The table below lists the Poisson's ratios of 15 crystals of space group I4/mmm, which I calculated with PET-MAD-S 1.6 in UPET. Unlike the other values, the mean atomic mass follows from the chemical formula and not from the calculations.

```
crystal	Poisson's ratio	mean atomic mass (u)
Na3P	0.25	25
Ba2ZnH6	0.18	38
Ti2Nb2CN3	0.28	42
YNi2Si2	0.27	52
CaCu2	0.30	56
ScCu2	0.32	57
ScZn4	0.34	61
V2In	0.30	72
Bi2Cl5F	0.33	77
Zr2Zn	0.34	83
Nb7Mo	0.42	93
TaNb6	0.45	105
Rb2CdI4	0.36	113
Sn	0.43	119
Nb2W3	0.31	147
```

I find the highest Poisson's ratio for TaNb6, at 0.45, and the lowest for Ba2ZnH6, at 0.18. Where the Poisson's ratio is higher, the mean atomic mass is mostly higher as well. Compare Nb7Mo and Nb2W3. The Poisson's ratio is 0.42 for Nb7Mo and 0.31 for Nb2W3, the mean atomic mass 93 u and 147 u. Here the crystal with the higher Poisson's ratio has the lower mean atomic mass, contrary to the trend. ScCu2 and V2In break the tendency too. I get a higher Poisson's ratio for ScCu2 (0.32, compared with 0.30 for V2In), but the mean atomic mass of ScCu2 is lower, at 57 u compared with 72 u.